### Table of formation energy and density for crystals of space group P6_3/mmc

This entry gives the calculated formation energy and density for 18 crystals of space group P6_3/mmc, obtained with optB88-vdW in VASP. The mean atomic mass does not come from the calculations. It follows from the formula.

```
crystal  mean atomic mass (u)  formation energy (eV/atom)  density (g/cm³)
TaIr3                   189.4                      -0.681            20.69
BaAgBi                  151.4                      -0.720             7.54
TaPd3                   125.1                      -0.444            13.36
PtB                     102.9                       0.188            14.86
HfSe2                   112.1                      -1.200             7.30
YN                       51.5                      -1.886             4.99
MoN                      55.0                      -0.594             8.99
WN                       98.9                      -0.372            15.90
CoPtSi                   94.0                      -0.339            12.22
Ti3Sn                    65.6                      -0.286             6.10
Ti3Ga                    53.3                      -0.322             5.50
NaB                      16.9                       0.025             1.88
BaAuBi                  181.1                      -0.864             9.10
TaNi3                    89.3                      -0.355            12.04
TaRu3                   121.0                      -0.182            13.58
LiB                       8.9                      -0.251             1.36
NbMoN2                   54.2                      -0.876             8.50
WMoN2                    77.0                      -0.458            12.52
```

A higher mean atomic mass generally goes along with a higher density in this table, although the trend is not strict. One exception involves BaAgBi and WMoN2. The mean atomic mass of BaAgBi (151.4 u) exceeds that of WMoN2 (77.0 u), while its density (7.54 g/cm³) is lower than that of WMoN2 (12.52 g/cm³).

The atoms of BaAgBi weigh more on average than those of WMoN2, but they also occupy more space (33.360 Å³ against 10.204 Å³ per atom). This makes BaAgBi the less dense crystal. Likewise, BaAuBi has a higher mean atomic mass than WN (181.1 u against 98.9 u) and still a lower density (9.10 g/cm³ against 15.90 g/cm³). The lower density of BaAuBi compared with WN comes from the volume per atom, 33.056 Å³ against 10.331 Å³. This outweighs the heavier atoms of BaAuBi. The 4 crystals that contain tantalum have a mean density of 14.92 g/cm³, the others a mean of 8.34 g/cm³.